The table lists formation energy and density of states at the Fermi level for 14 crystals that contain arsenic, calculated with PBEsol in Quantum ESPRESSO 7.5. Unlike the other columns, the mean atomic mass is taken from the formula.

```
crystal     structure  formation energy (eV/atom)  mean atomic mass (u)  DOS at the Fermi level (states/eV per atom)
AlGa2AsP4       P-4m2                       -0.15                  45.7                                         0.17
ScBAs2           P3m1                       -0.06                  51.4                                         0.65
TiAs         P6_3/mmc                       -0.89                  61.4                                         0.91
Cu5As             R32                        0.04                  65.4                                         0.34
GaInAsN    I2_12_12_1                       -0.14                  68.4                                         0.01
GaSbAsN    I2_12_12_1                        0.14                  70.1                                         0.17
BaFe2As2       I4/mmm                       -0.57                  79.8                                         0.62
BaNi2As2       I4/mmm                       -0.67                  80.9                                         0.74
LaCo2As2       I4/mmm                       -0.76                  81.3                                         0.50
In2BSb2As        Imm2                        0.21                  93.1                                         0.07
BaRu2As2       I4/mmm                       -0.67                  97.9                                         0.33
Cd3Pd3As2          Pm                       -0.22                 100.8                                         0.40
Ag5As             R32                        0.06                 102.4                                         0.26
Au5As             R32                        0.10                 176.6                                         0.31
```

As the density of states at the Fermi level rises, the formation energy mostly falls. Compared with BaRu2As2, ScBAs2 has the higher density of states at the Fermi level (0.65 states/eV per atom against 0.33 states/eV per atom), yet its formation energy of -0.06 eV/atom is higher than the -0.67 eV/atom of BaRu2As2. Of all entries, TiAs has the highest density of states at the Fermi level and GaInAsN the lowest density of states at the Fermi level, at 0.91 states/eV per atom and 0.01 states/eV per atom.